### Density, mean nearest-neighbour distance and formation energy of crystals that contain calcium from calculation

Below are 9 crystals that contain calcium. Their density, mean nearest-neighbour distance and formation energy come from SevenNet-l3i5 calculations carried out in SevenNet.

```
crystal            structure  density (g/cm³)  mean nearest-neighbour distance (Å)  formation energy (eV/atom)
CaTi2O5                 Cmcm            2.923                                 1.88                     -3.0669
Ca3P2O8                 R-3m            3.361                                 1.73                     -2.8662
CaZr2PbO6             P4/mmm            5.951                                 2.26                     -2.7184
Ba2Sr2CaO5                Cm            5.035                                 2.53                     -2.6207
Ca2SnO4               I4/mmm            4.391                                 2.08                     -2.3354
Ca2NbRuO6             P4/mmm            4.803                                 2.12                     -2.2355
CaYAsS                P4/mmm            4.069                                 2.89                     -1.8057
CaFeH3      cubic perovskite            3.756                                 1.91                     -0.3017
Sr3Ca             Cu3Au type            2.454                                 4.17                      0.0100
```

The highest density belongs to CaZr2PbO6, at 5.951 g/cm³. The lowest belongs to Sr3Ca, at 2.454 g/cm³. Knowing the mean nearest-neighbour distance of a crystal in this table says little about its density. Of the crystals listed, 6 contain oxygen. Their mean density is 4.411 g/cm³, compared with 3.426 g/cm³ for the others.